Calculations with PBE in GPAW were carried out for 10 crystals of space group R-3m, and the resulting volume per atom, elastic constant C12 and Poisson's ratio are tabulated below.

| crystal | volume per atom (Å³) | C12 (GPa) | Poisson's ratio |
|---|---|---|---|
| AgAu | 17.970 | 97.14 | 0.397 |
| CuInS2 | 23.523 | 30.82 | 0.392 |
| Hg2SeS | 23.043 | 50.82 | 0.373 |
| CsNaF2 | 20.113 | 25.56 | 0.336 |
| CdPbSe2 | 26.544 | 40.72 | 0.324 |
| CsRbF2 | 26.085 | 14.38 | 0.290 |
| NaYF4 | 14.316 | 42.91 | 0.258 |
| Pb2TeSe | 32.440 | 21.09 | 0.250 |
| SnPbSe2 | 28.791 | 22.68 | 0.246 |
| RbKSn2O3 | 23.576 | 19.85 | 0.220 |

If the crystals are compared pairwise, the one with the higher elastic constant C12 mostly also has the higher Poisson's ratio. Exceptions do occur. For NaYF4, an elastic constant C12 of 42.91 GPa is found together with a Poisson's ratio of 0.258, and for CsNaF2, an elastic constant C12 of 25.56 GPa together with a Poisson's ratio of 0.336. Thus NaYF4 has the higher elastic constant C12, but its Poisson's ratio is lower. The highest Poisson's ratio in the table is found for AgAu, at 0.397, and the lowest Poisson's ratio for RbKSn2O3, at 0.220.